**Computed elastic constant C33 and elastic constant C12 of selected crystals of space group R-3m**

The following table gives calculated elastic constant C33 and elastic constant C12 for 10 crystals of space group R-3m. The calculations used SevenNet-l3i5 and were carried out with SevenNet.

| crystal | C33 (GPa) | C12 (GPa) |
|---|---|---|
| Mn2Ni4HgSi | 57.1 | 86.14 |
| HfGeO4 | 230.4 | 184.62 |
| BaPd4O8 | 78.6 | 70.87 |
| GaCu2Ag4Si | 148.6 | 104.00 |
| Co6HgSn | 319.1 | 166.92 |
| HgPbS2 | 93.1 | 73.12 |
| NiAg | 199.6 | 117.47 |
| Mg3Zn4CdO8 | 257.6 | 125.54 |
| Cs3K2AgSb2 | 15.6 | 7.42 |
| CoNi6Pt | 356.6 | 147.13 |

A higher elastic constant C33 goes, for most of the crystals, with a higher elastic constant C12. The tendency does not hold for CoNi6Pt and HfGeO4. Although the elastic constant C33 of CoNi6Pt is higher (356.6 GPa compared with 230.4 GPa), its elastic constant C12, 147.13 GPa, is lower than that of HfGeO4, 184.62 GPa. CoNi6Pt shows the highest elastic constant C33 in the set, 356.6 GPa, while Cs3K2AgSb2 shows the lowest, 15.6 GPa.